The table below lists the work function and density of states near the Fermi level of 11 films with (11-20) faces, all calculated with r2SCAN in VASP 6.6.1. The structures used here were not relaxed with the same method. They had been relaxed earlier with PBEsol.

| crystal | crystal structure | film | work function (eV) | DOS within 0.2 eV of the Fermi level (states/eV per atom) |
|---|---|---|---|---|
| WMo6(11-20) | R-3 | 5.9 Å | 4.26 | 0.944 |
| SrGaCu2(11-20) | R-3m | 6.3 Å | 3.49 | 0.631 |
| CoPdO2(11-20) | R-3m | 4.2 Å | 4.69 | 0.605 |
| TiNbN2(11-20) | P-6m2 | 4.4 Å | 3.78 | 0.531 |
| HfAs(11-20) | P6_3/mmc | 7.5 Å | 4.11 | 0.507 |
| NiRuGe4(11-20) | R-3m | 6.1 Å | 4.60 | 0.491 |
| In2Bi(11-20) | P-6m2 | 10.9 Å | 4.08 | 0.442 |
| TiAlN2(11-20) | P3m1 | 7.9 Å | 3.01 | 0.401 |
| WN(11-20) | WC type | 10.0 Å | 4.49 | 0.395 |
| NiS(11-20) | R3m | 18.8 Å | 5.32 | 0.386 |
| LiVO2(11-20) | R-3m | 5.5 Å | 3.37 | 0.085 |

Of all the crystals listed, WMo6(11-20) has the highest density of states near the Fermi level (0.944 states/eV per atom) and LiVO2(11-20) the lowest (0.085 states/eV per atom). The work function and the density of states near the Fermi level do not appear to be connected in any evident way here.